For 15 crystals of space group P3m1, the table reports the elastic constant C44, bulk modulus and elastic constant C13 as calculated with Stillinger-Weber in LAMMPS.

| crystal | C44 (GPa) | bulk modulus (GPa) | C13 (GPa) |
|---|---|---|---|
| Hg8Te4Se3S | 15 | 47.5 | 34.61 |
| Zn3HgTe4 | 16 | 49.5 | 34.15 |
| Cd5HgTe6 | 17 | 42.6 | 27.61 |
| Zn2Hg4Te3S3 | 17 | 65.7 | 51.90 |
| Hg4SeS3 | 20 | 63.8 | 45.38 |
| ZnCdHg2Te2S2 | 21 | 55.3 | 39.17 |
| Hg6SeS5 | 21 | 65.4 | 46.57 |
| Zn6CdHgS8 | 24 | 82.2 | 60.68 |
| Cd6TeSe5 | 26 | 50.6 | 29.58 |
| Zn3CdTe2Se2 | 26 | 65.6 | 42.79 |
| Cd7HgSe8 | 27 | 53.3 | 30.67 |
| ZnCd3TeSe3 | 27 | 54.0 | 32.62 |
| Zn2CdS3 | 28 | 81.9 | 54.73 |
| Cd4Se3S | 31 | 55.4 | 29.92 |
| Cd5HgSe2S4 | 32 | 59.2 | 32.76 |

- Crystals with a higher elastic constant C13 tend to have a higher bulk modulus as well, though not in every case.
- One exception involves Hg8Te4Se3S and Cd4Se3S. The elastic constant C13 of Hg8Te4Se3S (34.61 GPa) exceeds that of Cd4Se3S (29.92 GPa), while its bulk modulus (47.5 GPa) is lower than that of Cd4Se3S (55.4 GPa).
- No crystal here exceeds Zn6CdHgS8 in bulk modulus (82.2 GPa), and none falls below Cd5HgTe6 (42.6 GPa).
- The 8 crystals that contain tellurium have a mean bulk modulus of 53.9 GPa, the others a mean of 65.9 GPa.